Here we compare formation energy and maximum zone-centre phonon frequency without LO shift for 16 crystals of space group Cmmm. The values come from calculations with MACE-MPA-0, run in MACE. The mean atomic mass is not a calculated result. It follows from the formula.

| crystal | formation energy (eV/atom) | max. phonon at Γ, no LO shift (cm⁻¹) | mean atomic mass (u) |
|---|---|---|---|
| TaW | -0.071 | 179.54 | 182 |
| HfWN | -0.740 | 467.64 | 125 |
| TaV | 0.071 | 174.74 | 116 |
| TaTeO | -1.293 | 544.41 | 108 |
| CuGe3Te4 | -0.054 | 162.59 | 99 |
| Ta5MoC6 | -0.531 | 604.58 | 89 |
| TiTa5C6 | -0.716 | 637.91 | 85 |
| GeSnSe4 | -0.041 | 160.96 | 85 |
| CaMgHfGe2 | -0.471 | 237.68 | 78 |
| LiZr2InNi | -0.233 | 413.68 | 73 |
| TaNb2C3 | -0.579 | 604.37 | 67 |
| CoNi3 | 0.010 | 283.39 | 59 |
| BaCuO2 | -1.673 | 474.20 | 58 |
| MnFe3Co2 | 0.027 | 261.66 | 57 |
| Mg5HgO6 | -2.287 | 569.61 | 35 |
| Cr4AlGaB4 | -0.398 | 898.18 | 35 |

Compare the two ends. Cr4AlGaB4 shows the highest maximum zone-centre phonon frequency without LO shift, 898.18 cm⁻¹. GeSnSe4 shows the lowest maximum zone-centre phonon frequency without LO shift, 160.96 cm⁻¹. Look at formation energy and maximum zone-centre phonon frequency without LO shift side by side. A higher formation energy usually comes with a lower maximum zone-centre phonon frequency without LO shift. Cr4AlGaB4 goes against this. Its formation energy is higher than that of BaCuO2, -0.398 eV/atom against -1.673 eV/atom. Yet its maximum zone-centre phonon frequency without LO shift is higher: 898.18 cm⁻¹ against 474.20 cm⁻¹. Another case goes against the trend. Compare Ta5MoC6 with HfWN. For formation energy, Ta5MoC6 leads with -0.531 eV/atom, while HfWN has -0.740 eV/atom. For maximum zone-centre phonon frequency without LO shift, the order does not follow: Ta5MoC6 has 604.58 cm⁻¹, HfWN has 467.64 cm⁻¹, so the value for Ta5MoC6 is higher. A mean maximum zone-centre phonon frequency without LO shift of 187.08 cm⁻¹ holds for the 3 crystals that contain germanium. The remaining crystals average 470.30 cm⁻¹.